Here are 16 point defects in crystals that contain silicon with their distance to the site's neighbours and change in volume per atom, all calculated with r2SCAN in VASP.

| crystal | crystal structure | defect | mean distance to neighbours (Å) | change in volume (%) |
|---|---|---|---|---|
| Pd2PtIrSi4 | Pm | 25% Cd | 2.7715 | 3.699 |
| Si7Sn3 | I-4m2 | 16.7% Al | 2.6324 | -1.988 |
| WSi2 | P6_222 | Mo-doped, cell of 27 atoms | 2.6155 | -0.024 |
| SiSn | R3m | 20% Sb | 2.6067 | 1.549 |
| VSi2 | P6_222 | 5.56% Ge | 2.5920 | 0.824 |
| SiGe3 | Cm | In-doped, cell of 36 atoms | 2.5585 | 1.602 |
| ZnCu2SiTe4 | I-42m | Sb-doped, cell of 32 atoms | 2.5552 | -0.313 |
| Si7Sn9 | Cm | 11.1% Ga | 2.4795 | -2.808 |
| Si | Ia-3 | As-doped, cell of 32 atoms | 2.4430 | 0.093 |
| Si5Ge2SnC4 | R3 | As-doped, cell of 24 atoms | 2.3485 | 0.001 |
| SrSi2 | P4_132 | Ni-doped, cell of 24 atoms | 2.2590 | -1.361 |
| ZnSiO3 | R3m | In-doped, cell of 35 atoms | 2.1731 | 2.766 |
| Si2Sn | Cm | 12.5% C | 2.1334 | -6.761 |
| Si3C | R-3m | 4.17% P | 2.1324 | 0.267 |
| LaNbSi2O8 | I-4m2 | In-doped, cell of 48 atoms | 2.0264 | 2.589 |
| SiGeO4 | P-42_1m | Sn-doped, cell of 24 atoms | 1.9994 | 3.964 |

Of all the crystals here, Pd2PtIrSi4 with 25% Cd comes out with the largest distance to the site's neighbours (2.7715 Å), while Sn-doped SiGeO4 has the smallest (1.9994 Å). I see no clear relation between the change in volume per atom and the distance to the site's neighbours in this table. Averaged over the crystals that contain oxygen, 3 in all, the distance to the site's neighbours is 2.0663 Å. For the rest it is 2.4714 Å.